Computed net spin moments per atom of selected crystals that contain manganese

Below are the net spin moments per atom of 11 crystals that contain manganese. The values are results of r2SCAN calculations carried out with the unnamed code. All structures used here had previously been relaxed with PBEsol. Values of the mean atomic mass follow from the composition and were not obtained from the calculations.

| crystal | net moment per atom (μB) | mean atomic mass (u) |
|---|---|---|
| V2Mn2O7 (C2/m) | 0.9 | 29.43 |
| MnCrF4 (Cmmm) | 0.2 | 30.49 |
| K6MnO4 (P6_3mc) | 0.5 | 32.14 |
| Sr2MnGaO5F (Pmmm) | 0.3 | 39.89 |
| MnAl2Co (P4/mmm) | 0.6 | 41.96 |
| NbMnC (Pnc2) | 0.7 | 53.29 |
| YMnCo (Imma) | 1.2 | 67.59 |
| Mn2TeSe (C222) | 0.0 | 79.11 |
| Mn2TeSe (R3m) | 2.5 | 79.11 |
| MnPtTeSe (Pma2) | 0.9 | 114.15 |
| MnW (P4/mmm) | 0.0 | 119.39 |

No clear relation between the net spin moment per atom and the mean atomic mass can be seen in this table.